Values of band gap, ionisation energy and electron affinity for films with (110) faces

Below are 9 films with (110) faces with their band gap, ionisation energy and electron affinity. All values were calculated with rSCAN using VASP 6.6.1. Before these calculations, all structures had been relaxed with PBEsol.

| crystal | crystal structure | film | band gap (eV) | ionisation energy (eV) | electron affinity (eV) |
|---|---|---|---|---|---|
| GaAlN2(110) | P4/mmm | 8.3 Å | 1.4 | 4.53 | 3.1 |
| Sc2Al5N7(110) | – | 11 Å, Sc at the surface | 1.8 | 3.62 | 1.8 |
| SiC(110) | zinc blende | 6.2 Å, H-capped | 2.9 | 5.42 | 2.6 |
| KHS(110) | Pmc2_1 | 4.1 Å | 3.5 | 4.52 | 1.0 |
| BN(110) | zinc blende | 10.2 Å | 3.1 | 6.95 | 3.9 |
| SiO2(110) | I-42d | 8.8 Å | 4.2 | 8.57 | 4.3 |
| AgCl(110) | rock salt | 9.6 Å | 1.4 | 5.69 | 4.3 |
| ScInN2(110) | P4/mmm | 9.1 Å | 0.4 | 3.96 | 3.5 |
| CsI(110) | CsCl type | 15.9 Å | 4.1 | 5.21 | 1.1 |

The highest ionisation energy in the table belongs to SiO2(110), at 8.57 eV, and the lowest ionisation energy belongs to Sc2Al5N7(110), at 3.62 eV. Crystals with a larger electron affinity tend to have a higher ionisation energy as well. ScInN2(110) doesn't follow this tendency: its electron affinity is larger than that of CsI(110) (3.5 eV against 1.1 eV), yet its ionisation energy is lower (3.96 eV against 5.21 eV).